Crystals that contain strontium: Young's modulus, elastic constant C11, volume per atom and Debye temperature

We calculated the Young's modulus, elastic constant C11, volume per atom and Debye temperature of 9 crystals that contain strontium. The method was r2SCAN. The program was VASP 6.6.1. The results are collected in the table below.

| crystal | structure | Young's modulus (GPa) | C11 (GPa) | volume per atom (Å³) | elastic Debye temperature (K) |
|---|---|---|---|---|---|
| SrGe2PbO6 | Fm-3m | 313.8 | 315.6 | 11.2 | 591 |
| SrCaO2 | P4/mmm | 168.8 | 192.1 | 15.7 | 531 |
| SrAs2O6 | P-31m | 170.8 | 299.9 | 12.5 | 527 |
| SrPbO3 | cubic perovskite | 173.2 | 253.7 | 15.2 | 403 |
| SrS | rock salt | 86.2 | 119.8 | 27.7 | 341 |
| SrSe | rock salt | 73.5 | 103.7 | 30.9 | 272 |
| SrPd2 | cubic Laves | 93.4 | 126.0 | 20.3 | 253 |
| SrTe | rock salt | 55.4 | 82.4 | 37.8 | 214 |
| SrCd2Bi2 | P-3m1 | 41.2 | 69.0 | 32.7 | 151 |

A pattern appears when we sort by elastic constant C11. As the elastic constant C11 becomes higher, the Debye temperature mostly becomes higher. Some crystals may break the pattern. Here is one exception. The elastic constant C11 of SrAs2O6 is 299.9 GPa, and that of SrCaO2 is 192.1 GPa. So SrAs2O6 has the higher elastic constant C11. But the Debye temperature of SrAs2O6 is lower: 527 K, compared with 531 K for SrCaO2. Let us compare averages. The 4 crystals that contain oxygen have a mean Debye temperature of 513 K. The rest have a mean Debye temperature of 246 K. The Debye temperature is highest for SrGe2PbO6. Its value is 591 K. The Debye temperature is lowest for SrCd2Bi2. Its value is 151 K. Follow the Debye temperature along SrS 341 K, SrSe 272 K, SrTe 214 K. It decreases each time the changing element moves one row down its group.